## Change in volume per atom, substitution energy and distance to the site's neighbours of indium-doped crystals

The change in volume per atom, substitution energy and distance to the site's neighbours given here for 6 indium-doped crystals were calculated, with r2SCAN+D3(BJ)-ATM as the method and the unnamed code as the code.

```json
[
  {"crystal": "AuIrMo6", "crystal structure": "Pm-3", "defect": "In-doped, cell of 32 atoms", "change in volume (%)": 0.36, "substitution energy (eV)": -0.13, "mean distance to neighbours (Å)": 2.8225},
  {"crystal": "Sr3V2O8", "crystal structure": "R-3m", "defect": "In-doped, cell of 26 atoms", "change in volume (%)": -1.16, "substitution energy (eV)": 5.93, "mean distance to neighbours (Å)": 2.6926},
  {"crystal": "SiC", "crystal structure": "zinc blende", "defect": "In-doped, cell of 54 atoms", "change in volume (%)": 1.89, "substitution energy (eV)": 4.63, "mean distance to neighbours (Å)": 2.1183},
  {"crystal": "TaMoTeS3", "crystal structure": "P3m1", "defect": "In-doped, cell of 24 atoms", "change in volume (%)": 2.65, "substitution energy (eV)": 3.59, "mean distance to neighbours (Å)": 2.5968},
  {"crystal": "SrHg", "crystal structure": "CsCl type", "defect": "In-doped, cell of 32 atoms", "change in volume (%)": 0.55, "substitution energy (eV)": 0.09, "mean distance to neighbours (Å)": 3.4500},
  {"crystal": "ZnCu2SiSe4", "crystal structure": "I-4", "defect": "In-doped, cell of 32 atoms", "change in volume (%)": 2.79, "substitution energy (eV)": 1.71, "mean distance to neighbours (Å)": 2.6942}
]
```

The highest substitution energy belongs to In-doped Sr3V2O8, at 5.93 eV. The lowest belongs to In-doped AuIrMo6, at -0.13 eV. In most cases, the crystal with the larger distance to the site's neighbours has the lower substitution energy. Compare In-doped Sr3V2O8 and In-doped SiC: In-doped Sr3V2O8 has a larger distance to the site's neighbours, 2.6926 Å against 2.1183 Å, and still its substitution energy of 5.93 eV is higher than the 4.63 eV of In-doped SiC. All defects here are neutral. Their energies refer to atoms exchanged with the pure elements.